Crystals that contain bromine: calculated mean nearest-neighbour distance, longitudinal speed of sound, band gap and Debye temperature

Using PBEsol within VASP 6.6.1, we calculated the mean nearest-neighbour distance, longitudinal speed of sound, band gap and Debye temperature of 8 crystals that contain bromine. The results are collected in the table.

| crystal | structure | mean nearest-neighbour distance (Å) | longitudinal speed of sound (km/s) | band gap (eV) | elastic Debye temperature (K) |
|---|---|---|---|---|---|
| LiBr | rock salt | 2.70 | 3.87 | 4.99 | 279 |
| LaScBr4Cl2 | Pm | 2.78 | 2.49 | 2.28 | 157 |
| Cs2InAgBr2Cl4 | I4/mmm | 2.81 | 3.21 | 0.42 | 174 |
| CsRbSnBr6 | F-43m | 2.88 | 2.17 | 1.19 | 124 |
| CsCaBr3 | cubic perovskite | 3.06 | 3.16 | 4.39 | 177 |
| Cs2Cd2I5Br | I4/mmm | 3.12 | 2.74 | 0.00 | 141 |
| TlBr | rock salt | 3.28 | 2.14 | 1.84 | 107 |
| Rb4Br3Cl | Im-3m | 3.49 | 2.84 | 4.19 | 167 |

The Debye temperature ranges from 107 K for TlBr to 279 K for LiBr. With some exceptions, the crystals with a higher longitudinal speed of sound also show a higher Debye temperature. This tendency is not without exceptions. Although Cs2InAgBr2Cl4 has the higher longitudinal speed of sound (3.21 km/s against 3.16 km/s for CsCaBr3), its Debye temperature of 174 K is lower than that of CsCaBr3, 177 K.